# Computed volume per atom and density for a set of crystals of three elements

The table lists the volume per atom and density of 8 crystals of three elements, which I calculated with PBEsol in the unnamed code. The mean atomic mass is taken from the formula and is not an output of the calculations.

| crystal | structure | volume per atom (Å³) | mean atomic mass (u) | density (g/cm³) |
|---|---|---|---|---|
| Mg14GaMo | Amm2 | 20.69 | 32 | 2.538 |
| YAuS2 | R-3m | 25.98 | 87 | 5.592 |
| Sc2Pb2Te5 | Cm | 31.52 | 127 | 6.686 |
| ZrMoC2 | P-6m2 | 11.17 | 53 | 7.851 |
| Ag2AuI3 | P-3m1 | 26.42 | 132 | 8.310 |
| Hf3VO8 | C2/m | 11.77 | 60 | 8.401 |
| ZnCr2Ni3 | P4/mmm | 10.93 | 58 | 8.750 |
| Fe3Ni8Au | Pmmm | 11.22 | 70 | 10.282 |

Broadly, the volume per atom rises with the mean atomic mass across the table, though not in every case. An exception to this tendency: ZnCr2Ni3 has a mean atomic mass of 58 u, above the 32 u of Mg14GaMo, but its volume per atom (10.93 Å³) is smaller than that of Mg14GaMo (20.69 Å³). The volume per atom ranges from 10.93 Å³ for ZnCr2Ni3 to 31.52 Å³ for Sc2Pb2Te5.